Films that contain nitrogen: mean nearest-neighbour distance, band gap, electron affinity and surface energy

The table lists the mean nearest-neighbour distance, band gap, electron affinity and surface energy of 10 films that contain nitrogen. All values were calculated with LDA in the unnamed plane-wave code.

| crystal | crystal structure | film | mean nearest-neighbour distance (Å) | band gap (eV) | electron affinity (eV) | surface energy (J/m²) |
|---|---|---|---|---|---|---|
| In4As3N(11-20) | R3m | 10.2 Å | 2.41 | 0.34 | 4.778 | 0.408 |
| YSc2In2N5(010) | Imm2 | 6.9 Å | 2.24 | 0.84 | 3.375 | 1.150 |
| Zr2SN2(11-20) | P6_3/mmc | 7.1 Å | 2.16 | 1.61 | 4.309 | 1.786 |
| Y2ScInN4(11-20) | R-3m | 5.0 Å | 2.15 | 0.29 | 3.295 | 2.589 |
| Ga5AsP2N2(11-20) | R3m | 5.4 Å | 2.07 | 0.68 | 4.709 | 0.760 |
| MgSnN2(11-20) | R3m | 6.7 Å | 1.99 | 0.39 | 4.914 | 1.587 |
| AlN(110) | zinc blende | 9.2 Å | 1.83 | 2.69 | 3.212 | 2.609 |
| Al2GaInN4(100) | I-4 | 4.5 Å | 1.79 | 0.77 | 3.766 | 2.454 |
| SiGeN2O(100) | P2_1 | 19.1 Å | 1.68 | 3.17 | 3.856 | 1.918 |
| BN(11-20) | wurtzite | 6.4 Å | 1.48 | 3.47 | 3.238 | 2.861 |

Where the electron affinity was larger, the surface energy was mostly lower. Zr2SN2(11-20) and YSc2In2N5(010) did not fit this. The electron affinity of Zr2SN2(11-20) was larger (4.309 eV against 3.375 eV), but its surface energy, 1.786 J/m², was higher than the 1.150 J/m² of YSc2In2N5(010). MgSnN2(11-20) compared with Ga5AsP2N2(11-20) is an exception too. Although the electron affinity of MgSnN2(11-20) is larger (4.914 eV against 4.709 eV), its surface energy is higher: 1.587 J/m² against 0.760 J/m². The largest electron affinity in the table belonged to MgSnN2(11-20) (4.914 eV), the smallest to AlN(110) (3.212 eV).